Overview of the calculated maximum gap near the Fermi level and distance to the site's neighbours of iodine-doped crystals

Calculations with PBE, carried out in VASP 6.6.1, provided the maximum gap near the Fermi level and distance to the site's neighbours of the 8 iodine-doped crystals given in the table.

| crystal | crystal structure | defect | max. gap near the Fermi level (eV) | mean distance to neighbours (Å) |
|---|---|---|---|---|
| MgSe | rock salt | I-doped, cell of 54 atoms | 1.720 | 2.9941 |
| Ge2PBr | – | I-doped, sheet, cell of 32 atoms | 1.143 | 2.8811 |
| Zn4TeS3 | P-43m | I-doped, cell of 32 atoms | 1.060 | 2.8093 |
| ZnCdSeS | P3m1 | I-doped, −1% biaxial strain in the (0001) plane, cell of 36 atoms | 0.927 | 2.9291 |
| S | P3_221 | I-doped, cell of 27 atoms | 0.705 | 2.7389 |
| Pb2TeSe | R-3m | I-doped, cell of 28 atoms | 0.696 | 3.4198 |
| MgTe2 | Pa-3 | I-doped, cell of 24 atoms | 0.456 | 3.0635 |
| Zn3TeSeS | P3m1 | I-doped, cell of 36 atoms | 0.433 | 2.8608 |

With 3.4198 Å, I-doped Pb2TeSe has the largest distance to the site's neighbours of all crystals in the table, whereas the distance to the site's neighbours of I-doped S is smallest, at 2.7389 Å. Within this set, the distances to the site's neighbours and maximum gaps near the Fermi level show no evident correlation. The 4 crystals that contain sulfur have a mean distance to the site's neighbours of 2.8345 Å, whereas the mean for the remaining crystals is 3.0896 Å. Although the distances to the site's neighbours of I-doped Ge2PBr and I-doped Zn3TeSeS are almost equal, at 2.8811 Å and 2.8608 Å, their maximum gaps near the Fermi level are clearly different, at 1.143 eV and 0.433 eV.